Listed here are 11 crystals of space group P3m1 together with their formation energy and volume per atom. The calculations used vdW-DF-cx as implemented in SIESTA 5.4.2. Unlike the other columns, the mean atomic mass needs no calculation beyond the formula.

```
crystal     formation energy (eV/atom)  volume per atom (Å³)  mean atomic mass (u)
Al2GaSbAs2                       -0.30                  25.7                  65.9
Ag2SnPbS5                        -0.32                  20.8                  78.0
NbMoTeSe3                        -0.65                  22.2                  92.2
Al3SbN2                          -0.91                  15.5                  38.5
ZnHgSe2                          -0.40                  26.8                 106.0
BiPTe                             0.07                  28.1                 122.5
Si3Sn                             0.15                  24.0                  50.7
HfNbTe3S                         -0.79                  26.1                 114.4
Ti2V3MoN6                        -1.53                   9.1                  35.7
Ca2PH                            -0.91                  24.1                  28.0
GaIn3N4                          -0.27                  15.0                  58.8
```

Crystals with a higher mean atomic mass mostly have a larger volume per atom as well. Compare GaIn3N4 with Ca2PH. GaIn3N4 has the higher mean atomic mass, 58.8 u against 28.0 u, and still its volume per atom of 15.0 Å³ is smaller than the 24.1 Å³ of Ca2PH. The 3 crystals that contain nitrogen have a mean volume per atom of 13.2 Å³, the others one of 24.7 Å³.